Using PBEsol in GPAW, we computed the density of states near the Fermi level and mean nearest-neighbour distance of 8 crystals that contain yttrium. The table summarizes what came out. Do not count the mean atomic mass among the computed results. It is fixed by the formula.

| crystal | mean atomic mass (u) | DOS within 0.2 eV of the Fermi level (states/eV per atom) | mean nearest-neighbour distance (Å) |
|---|---|---|---|
| YHg (rock salt) | 144.7 | 1.3 | 3.028 |
| YGaPt (P-62m) | 117.9 | 0.7 | 2.751 |
| YRh3B (Pm-3m) | 81.7 | 0.7 | 2.252 |
| YNi (Pnma) | 73.8 | 0.8 | 2.655 |
| YMoSi (P4/nmm) | 71.0 | 0.8 | 2.705 |
| YS (P6_3/mmc) | 60.5 | 0.7 | 2.659 |
| BaY2CoO5 (Immm) | 50.5 | 0.2 | 2.195 |
| YNiSi3 (Cmmm) | 46.4 | 0.3 | 2.389 |

The table shows a positive tendency between density of states near the Fermi level and mean nearest-neighbour distance. A higher density of states near the Fermi level mostly comes with a larger mean nearest-neighbour distance. A counterexample: YNi (density of states near the Fermi level 0.8 states/eV per atom, mean nearest-neighbour distance 2.655 Å) and YGaPt (density of states near the Fermi level 0.7 states/eV per atom, mean nearest-neighbour distance 2.751 Å). The density of states near the Fermi level of YNi is higher, yet its mean nearest-neighbour distance is smaller. The highest density of states near the Fermi level in the table belongs to YHg, and the lowest density of states near the Fermi level belongs to BaY2CoO5.